**A table of formation energy, density and mean nearest-neighbour distance for crystals of space group P3m1 that contain antimony**

This table collects calculated formation energy, density and mean nearest-neighbour distance for 9 crystals of space group P3m1 that contain antimony, obtained with r2SCAN+D3(BJ) in VASP 6.6.1. The mean atomic mass is taken from the formula, so it is not an output of the calculations.

| crystal | mean atomic mass (u) | formation energy (eV/atom) | density (g/cm³) | mean nearest-neighbour distance (Å) |
|---|---|---|---|---|
| HgSbAs | 132.42 | 0.052 | 8.543 | 2.84 |
| TaGe2Sb | 111.99 | 0.367 | 7.640 | 2.66 |
| Y2Bi2SbCl | 125.50 | −0.689 | 6.544 | 3.03 |
| In5SbTe7Se2 | 116.47 | −0.381 | 6.405 | 2.90 |
| SbAs5Te7Se2 | 103.17 | −0.022 | 6.232 | 2.84 |
| GaSbTeSe2 | 95.41 | −0.288 | 6.077 | 2.76 |
| VGe2Sb | 79.49 | 0.324 | 5.854 | 2.56 |
| Al3B5Sb8 | 69.32 | 0.428 | 5.475 | 2.26 |
| Al3SbP2 | 44.11 | −0.473 | 3.193 | 2.40 |

Among these crystals, the mean nearest-neighbour distance is largest for Y2Bi2SbCl (3.03 Å) and smallest for Al3B5Sb8 (2.26 Å). As a tendency, the mean atomic mass increases with the mean nearest-neighbour distance, so crystals with a larger mean nearest-neighbour distance mostly show a higher mean atomic mass. The tendency does not hold for In5SbTe7Se2 and HgSbAs. Although the mean nearest-neighbour distance of In5SbTe7Se2 is larger (2.90 Å against 2.84 Å), its mean atomic mass is lower (116.47 u against 132.42 u).

Calculations of this kind cannot tell whether every crystal in this list can actually be made. Some are known only on paper.